This entry holds the maximum atomic spin moment, formation energy and volume per atom of 7 crystals of three elements, as calculated with PBE in VASP 6.6.1. The mean atomic mass is fixed by the formula and is not an output of the calculations.

| crystal | max. spin moment of an atom (μB) | formation energy (eV/atom) | volume per atom (Å³) | mean atomic mass (u) |
|---|---|---|---|---|
| Sr3Ni2As4 (C2/c) | 0.0 | -0.591 | 25.45 | 75.55 |
| La8Al3Ni (P6_3mc) | 0.0 | -0.259 | 29.51 | 104.24 |
| Li2InNi (P-43m) | 0.0 | -0.148 | 15.35 | 46.85 |
| Ba3Ni4Pb4 (I-43m) | 0.3 | -0.185 | 25.76 | 134.14 |
| Fe6W6C (Fd-3m) | 0.6 | -0.063 | 12.47 | 111.55 |
| Zr3TiMn8 (P3m1) | 1.3 | -0.192 | 13.95 | 63.42 |
| MnMo2B2 (P4/mbm) | 2.0 | -0.475 | 10.61 | 53.69 |

Among the 4 crystals that contain nickel, the mean maximum atomic spin moment is 0.1 μB, compared with 1.3 μB for the remaining ones. There is a tendency for the maximum atomic spin moment to go down as the volume per atom goes up, with some exceptions. The tendency does not hold for Ba3Ni4Pb4 and Li2InNi. Although Ba3Ni4Pb4 has the larger volume per atom, 25.76 Å³ compared with 15.35 Å³, its maximum atomic spin moment of 0.3 μB is larger than the 0.0 μB of Li2InNi.